# Computed minimum optical phonon frequency, maximum zone-centre phonon frequency without LO shift and volume per atom of crystals of space group C2/m

Listed are 14 crystals of space group C2/m with their minimum optical phonon frequency, maximum zone-centre phonon frequency without LO shift and volume per atom, all calculated with PET-MAD-S 1.6+D3(BJ) as implemented in UPET 0.3.1.

```
crystal      min. optical phonon at Γ (cm⁻¹)  max. phonon at Γ, no LO shift (cm⁻¹)  volume per atom (Å³)
YSc4N5                                 178.9                                626.78                  11.8
Sc4InN5                                144.8                                607.57                  11.4
Sc5InN6                                139.6                                664.31                  11.4
Sc4GaN5                                118.1                                641.56                  10.8
Sc2Al2GaN5                             113.8                                759.89                   9.6
SnSeS                                   66.2                                316.96                  24.6
Zr2Hf3S10                               48.1                                339.14                  22.5
As2Se3                                  45.2                                254.14                  24.3
BaC2                                    45.0                               1907.74                  23.2
Bi6Te3Se4S2                             42.5                                223.48                  30.1
Bi2Sb2Te5Se                             37.5                                168.04                  33.0
NaIn2AgS4                               32.0                                296.78                  20.3
Y6AlGaN8                                11.5                                625.17                  13.0
SbBr3                                  -40.8                                195.50                  33.4
```

The volume per atom ranges from 9.6 Å³ for Sc2Al2GaN5 to 33.4 Å³ for SbBr3. Where the maximum zone-centre phonon frequency without LO shift is higher, the volume per atom is mostly smaller. Compare BaC2 with Sc4InN5: the maximum zone-centre phonon frequency without LO shift is 1907.74 cm⁻¹ against 607.57 cm⁻¹, while the volume per atom is 23.2 Å³ against 11.4 Å³, so the volume per atom of BaC2 is larger despite its higher maximum zone-centre phonon frequency without LO shift. The 6 crystals that contain nitrogen have a mean volume per atom of 11.3 Å³, the others one of 26.4 Å³. Phonon frequencies below zero in this table are imaginary frequencies. Their presence means the structure is not stable in this form.